The following values of distance to the site's neighbours, gap between filled and empty levels, maximum atomic spin moment and change in volume per atom for 9 point defects in crystals that contain oxygen are calculated, not measured. The calculations used r2SCAN as implemented in the unnamed code.

```
crystal,crystal structure,defect,mean distance to neighbours (Å),gap between filled and empty levels (eV),max. spin moment of an atom (μB),change in volume (%)
Sr3GeO5,P-43m,"Al-doped, cell of 36 atoms",1.77,0.00,0.236,-0.76
SrTiO3,I4/mcm,"Co-doped, cell of 40 atoms",1.95,0.02,3.266,-0.35
NbAlO4,Pbcn,"N-doped, cell of 48 atoms",2.04,1.66,0.613,0.49
Zn3TeO6,R3,8.33% Fe,2.10,0.00,3.522,0.52
CaTa4O11,P6_322,"P-doped, cell of 32 atoms",2.53,1.36,0.533,1.80
Ba3V2O8,R-3m,"Zr-doped, cell of 26 atoms",1.95,0.74,0.413,2.96
SnO2,rutile,3.12% P,2.36,0.90,0.532,3.01
TiO2,Pnma,"P-doped, cell of 24 atoms",2.40,0.24,0.488,5.79
WO3,P4/ncc,"Lu-doped, cell of 32 atoms",2.11,0.00,1.177,7.44
```

The largest distance to the site's neighbours here belongs to P-doped CaTa4O11 (2.53 Å), and the smallest to Al-doped Sr3GeO5 (1.77 Å). Where the change in volume per atom is larger, the distance to the site's neighbours is usually larger too, although the relation is not strict.

The tendency does not hold for Lu-doped WO3 and P-doped CaTa4O11. Although Lu-doped WO3 has a larger change in volume per atom (7.44 %, against 1.80 % for P-doped CaTa4O11), its distance to the site's neighbours of 2.11 Å is smaller than the 2.53 Å of P-doped CaTa4O11. The same departure is seen for Zr-doped Ba3V2O8 relative to Zn3TeO6 with 8.33% Fe, where Zr-doped Ba3V2O8 has the larger change in volume per atom (2.96 % against 0.52 %) and yet a distance to the site's neighbours that is smaller (1.95 Å versus 2.10 Å). The change in volume per atom of Zr-doped Ba3V2O8, 2.96 %, is close to that of SnO2 with 3.12% P, 3.01 %. Their distance to the site's neighbours, however, is quite different, at 1.95 Å and 2.36 Å.